What follows is a table of 10 point defects in crystals that contain tellurium together with their distance to the site's neighbours and change in volume per atom, each value calculated with r2SCAN in VASP.

| crystal | crystal structure | defect | mean distance to neighbours (Å) | change in volume (%) |
|---|---|---|---|---|
| LaTeCl | P4/nmm | 25% Ba | 3.307 | 3.74 |
| AgInTe2 | R-3m | Zn-doped, cell of 28 atoms | 2.910 | −1.63 |
| Li3TlTe3 | Pm-3m | Sn-doped, cell of 28 atoms | 2.906 | −0.57 |
| GaAgTe2 | I-42d | 12.5% Hg | 2.812 | 0.96 |
| MgCdTe2 | P3m1 | Sb-doped, cell of 36 atoms | 2.794 | −0.06 |
| RuTe2 | Pa-3 | I-doped, cell of 24 atoms | 2.777 | 0.30 |
| ZnCdHgTe3 | P3m1 | Ga-doped, cell of 24 atoms | 2.744 | −0.16 |
| Zn3TeSeS | P3m1 | Br-doped, cell of 36 atoms | 2.696 | 1.90 |
| CdTe | zinc blende | Pt-doped, cell of 32 atoms | 2.624 | −1.79 |
| Cd6TeSeS4 | P3m1 | In-doped, cell of 36 atoms | 2.565 | 1.01 |

The largest distance to the site's neighbours in this set belongs to LaTeCl with 25% Ba (3.307 Å), and the smallest distance to the site's neighbours belongs to In-doped Cd6TeSeS4 (2.565 Å). In this table, change in volume per atom and distance to the site's neighbours show no clear relation to each other. The 4 crystals that contain cadmium have a mean distance to the site's neighbours of 2.682 Å, while the remaining crystals average 2.901 Å.